The following table summarizes calculated work function, density of states near the Fermi level and energy above the bulk for 17 sheets that contain niobium. The calculations employed PBE+D3(BJ) as implemented in GPAW.

```
crystal            form  work function (eV)  DOS within 0.2 eV of the Fermi level (states/eV per atom)  energy above the bulk (J/m²)
HfNbS4     single layer                 5.4                                                      0.413                          0.50
Nb3Cl8         3 layers                 4.6                                                      0.467                          0.30
Nb2WMoS8   single layer                 5.9                                                      0.475                          0.59
NbFeSe4    single layer                 4.7                                                      0.270                          0.51
NbWSn2S8   single layer                 5.9                                                      0.369                          0.44
NbMo2S6    single layer                 6.0                                                      0.454                          0.61
NbSnS4         3 layers                 5.7                                                      0.441                          0.43
ScNbSe2S2  single layer                 5.8                                                      0.176                          0.40
TaNb2Se6       2 layers                 5.1                                                      0.515                          0.65
NbVSnS6    single layer                 5.8                                                      0.405                          0.48
NbSn3S8    single layer                 5.8                                                      0.364                          0.35
Nb2SnS6        2 layers                 5.6                                                      0.238                          0.54
NbWMo2S8   single layer                 5.8                                                      0.322                          0.59
NbBiCl         2 layers                 3.8                                                      0.554                          0.48
Nb2PdS6    single layer                 5.7                                                      0.161                          0.52
NbFeTe3    single layer                 4.7                                                      0.386                          0.56
NbO2           3 layers                 7.1                                                      0.730                          0.52
```

Among the crystals considered, NbO2 has the highest density of states near the Fermi level (0.730 states/eV per atom), while Nb2PdS6 has the lowest (0.161 states/eV per atom). For the crystals listed, the energy above the bulk shows no evident dependence on the density of states near the Fermi level. The density of states near the Fermi level of Nb3Cl8 (0.467 states/eV per atom) is close to that of Nb2WMoS8 (0.475 states/eV per atom), whereas their energy above the bulk values, 0.30 J/m² and 0.59 J/m², are distinctly different.